Band gap and net spin moment per atom of crystals that contain oxygen from calculation

Here we gather the calculated band gap and net spin moment per atom of 12 crystals that contain oxygen. Every value was obtained with r2SCAN using the unnamed plane-wave code.

| crystal | structure | band gap (eV) | net moment per atom (μB) |
|---|---|---|---|
| TiBiO3 | cubic perovskite | 0.000 | 0.053 |
| Ti2NbVO8 | Immm | 0.262 | 0.167 |
| NbGaCu4O8 | I-4m2 | 0.841 | 0.286 |
| VGaCu4O8 | I-4m2 | 0.449 | 0.286 |
| CrAgO2 | C2/m | 1.675 | 0.000 |
| Ba2LaRuO6 | R-3 | 1.007 | 0.300 |
| Ca2ScRuO6 | Fm-3m | 0.557 | 0.300 |
| HfV3O8 | Immm | 0.000 | 0.250 |
| Ti5V3O16 | P1 | 0.422 | 0.125 |
| NbVO4 | Pmma | 0.000 | 0.273 |
| TaFePb2O6 | P4/mmm | 0.000 | 0.489 |
| Ba2CoMoO6 | Fm-3m | 0.000 | 0.300 |

In this table, the band gap and the net spin moment per atom show no clear relation to each other.